The table listed the shear modulus and minimum optical phonon frequency of 8 crystals of space group P6_3/mmc, calculated with PET-OMat-S in UPET.

| crystal | shear modulus (GPa) | min. optical phonon at Γ (cm⁻¹) |
|---|---|---|
| ScN | 75.04 | 272.58 |
| NbVN2 | 227.35 | 126.04 |
| CeAl3NiPd | 64.16 | 76.18 |
| TiMo2N3 | 193.09 | 88.39 |
| NbW2C3 | 72.53 | 75.03 |
| Zr2AgC | 44.77 | 37.85 |
| V3AlC2 | 144.65 | 84.76 |
| La2Sn | 20.33 | 59.34 |

The shear modulus ranged from 20.33 GPa for La2Sn to 227.35 GPa for NbVN2. The table showed a tendency for crystals of higher shear modulus to have a higher minimum optical phonon frequency.

Compared with ScN, TiMo2N3 had a higher shear modulus, 193.09 GPa against 75.04 GPa, but a lower minimum optical phonon frequency, 88.39 cm⁻¹ against 272.58 cm⁻¹, contrary to the tendency. The 3 crystals that contain nitrogen had a mean shear modulus of 165.16 GPa, the others a mean of 69.29 GPa.